## Crystals that contain silicon: density and minimum direct gap

The following table collects calculated density and minimum direct gap for 11 crystals that contain silicon. We obtain them with SCAN in VASP 6.6.1.

\begin{tabular}{lrr}
\hline
crystal & density (g/cm³) & minimum direct gap (eV) \\
\hline
ZrSiO4 (F-43m) & 2.2 & 5.4 \\
Si3N4 (P6\_3/m) & 3.2 & 5.2 \\
Si3N4 (I-43d) & 3.5 & 4.9 \\
Si4GeC5 (P3m1) & 3.8 & 3.4 \\
Mg2Si (antifluorite) & 2.0 & 2.5 \\
MgSiP2 (I-42d) & 2.3 & 1.6 \\
Si13C (R3) & 2.5 & 1.6 \\
ZrSi4C5 (P3m1) & 3.8 & 1.3 \\
SiPbO4 (Cmmm) & 7.7 & 0.5 \\
SiGe3 (P-6m2) & 4.6 & 0.5 \\
Si2GeSn (P-4m2) & 4.2 & 0.5 \\
\hline
\end{tabular}

When we move to crystals whose density is higher, the minimum direct gap mostly becomes smaller. The tendency does not hold for Si3N4 (P6_3/m) and Mg2Si. Although Si3N4 (P6_3/m) has a higher density (3.2 g/cm³ against 2.0 g/cm³), its minimum direct gap is larger than that of Mg2Si (5.2 eV against 2.5 eV). The comparison of Si3N4 (I-43d) with MgSiP2 shows the same kind of departure. With 3.5 g/cm³ against 2.3 g/cm³, Si3N4 (I-43d) has the higher density, but its minimum direct gap of 4.9 eV is larger than that of MgSiP2, which is 1.6 eV.